Computed surface energy and mean nearest-neighbour distance for films with (0001) faces

The table below lists the surface energy and mean nearest-neighbour distance of 6 films with (0001) faces. I calculated all values with PBE in SIESTA 5.4.2.

<table>
<tr><th>crystal</th><th>crystal structure</th><th>film</th><th>surface energy (J/m²)</th><th>mean nearest-neighbour distance (Å)</th></tr>
<tr><td>Lu(0001)</td><td>hcp</td><td>10.9 Å</td><td>1.3</td><td>3.3524</td></tr>
<tr><td>Al(0001)</td><td>P6_3/mmc</td><td>6.9 Å</td><td>0.8</td><td>2.8442</td></tr>
<tr><td>Ti(0001)</td><td>hcp</td><td>7.0 Å</td><td>2.2</td><td>2.7968</td></tr>
<tr><td>Rh3W(0001)</td><td>P6_3/mmc</td><td>10.8 Å</td><td>2.6</td><td>2.6250</td></tr>
<tr><td>Ni3S2(0001)</td><td>R32</td><td>4.7 Å</td><td>1.4</td><td>2.2056</td></tr>
<tr><td>Si3N4(0001)</td><td>P6_3/m</td><td>7.3 Å</td><td>2.8</td><td>1.6985</td></tr>
</table>

Crystals with a higher surface energy mostly have a smaller mean nearest-neighbour distance. Not every pair follows this. For Lu(0001) the surface energy is 1.3 J/m² and for Al(0001) it is 0.8 J/m², so Lu(0001) has the higher surface energy, yet the mean nearest-neighbour distance of Lu(0001), 3.3524 Å, is larger than that of Al(0001), 2.8442 Å. Among these crystals, the surface energy of Si3N4(0001) is highest, at 2.8 J/m², while that of Al(0001) is lowest, at 0.8 J/m².